Table: density and Poisson's ratio for crystals of space group I4/mmm

Each row of the table is one of 12 crystals of space group I4/mmm. The density and Poisson's ratio are given for each. The calculations used EAM and were run in LAMMPS.

```
crystal   density (g/cm³)  Poisson's ratio
Ta2Mo3              13.10             0.32
AgW4                17.09             0.31
Ni3Pd                9.76             0.33
Fe3Pd2               9.91             0.37
Co2Ni5Pt            11.24             0.33
Fe2NiPt             12.88             0.38
Cu5Ag3               9.50             0.35
Co2Ag                9.37             0.35
AlAg8                9.66             0.36
Cu8Pt               11.12             0.31
Fe2CoCu              8.31             0.36
Fe2CoPt             12.76             0.39
```

In this set, AgW4 has the highest density: 17.09 g/cm³. Fe2CoCu lies at the other end, with 8.31 g/cm³. Look at the density and Poisson's ratio columns side by side. No clear trend appears in this set. Look at the 3 crystals that contain copper. On average their density is 9.64 g/cm³. For all the others it is 11.75 g/cm³.